# Results for point defects in crystals that contain gallium: maximum gap near the Fermi level and maximum atomic spin moment

Calculations with revPBE in GPAW provide the maximum gap near the Fermi level and maximum atomic spin moment of 8 point defects in crystals that contain gallium, which are set out in the table below. Structural relaxation had been performed earlier with PBE, and the resulting crystal structures were used as they were.

```
crystal    crystal structure                                      defect  max. gap near the Fermi level (eV)  max. spin moment of an atom (μB)
Al3GaO6                   R3                Ga vacancy, cell of 39 atoms                                4.32                               0.3
MgAlGaO4                Imma                Ga vacancy, cell of 27 atoms                                3.47                               0.3
AlGaO3                  C2/m                Ga vacancy, cell of 29 atoms                                3.32                               0.4
Al4GaInN6               P3m1                  Hg-doped, cell of 36 atoms                                1.38                               0.1
Al4GaP5                  I-4                Al vacancy, cell of 29 atoms                                1.28                               0.2
AlGa3AsP3                R3m  Ga vacancy (site 3 of 3), cell of 31 atoms                                1.10                               0.1
AlGaIn2O6                 R3                  Hg-doped, cell of 40 atoms                                0.95                               0.2
GaInAg2S4                I-4         Ag-on-Ga antisite, cell of 32 atoms                                0.61                               0.0
```

Within this set, the Ga vacancy in AlGaO3 has the largest maximum atomic spin moment, at 0.4 μB, whereas the Ag-on-Ga antisite in GaInAg2S4 has the smallest maximum atomic spin moment, at 0.0 μB. On the whole, crystals with a larger maximum atomic spin moment also tend to have a larger maximum gap near the Fermi level, although the tendency is not without exceptions. Hg-doped AlGaIn2O6 runs against this tendency: its maximum atomic spin moment of 0.2 μB is larger than that of Hg-doped Al4GaInN6 (0.1 μB), yet its maximum gap near the Fermi level, 0.95 eV, is smaller than the 1.38 eV found for Hg-doped Al4GaInN6.